Elemental crystals, calculated volume per atom and density

The 17 elemental crystals in the table come with their volume per atom and density. These are optB88-vdW results from VASP.

```
crystal	structure	volume per atom (Å³)	density (g/cm³)
Ru	hcp	13.8	12.164
Nb	hcp	18.8	8.214
Nb	fcc	18.8	8.190
Sn	P6_3/mmc	36.5	5.406
Au	bcc	18.1	18.086
Mo	fcc	16.0	9.935
Pt	hcp	15.9	20.409
Mo	hcp	16.1	9.888
Ge	P4_32_12	22.0	5.473
In	I4/mmm	27.7	6.891
Sb	hcp	27.9	7.251
Ca	fcc	40.3	1.651
Pt	fcc	15.8	20.556
Ti	fcc	17.0	4.674
Sn	Fmmm	28.2	6.992
Ni	I4/mmm	10.9	8.925
Y	fcc	31.4	4.702
```

Ca has the largest volume per atom here (40.3 Å³). Ni has the smallest (10.9 Å³). Crystals with a higher density mostly have a smaller volume per atom. Sb and Ti go against this tendency. Sb has the higher density (7.251 g/cm³ against 4.674 g/cm³), but its volume per atom is larger (27.9 Å³ against 17.0 Å³). Sb is denser than Ti despite its larger volume per atom. This comes down to atomic mass. Its atoms average 121.8 u, while those of Ti average 47.9 u. Mass over volume per atom gives density, so nothing else is needed to explain it. Ti has a density of 4.674 g/cm³ and Y one of 4.702 g/cm³. Their volume per atom values, 17.0 Å³ and 31.4 Å³, lie well apart.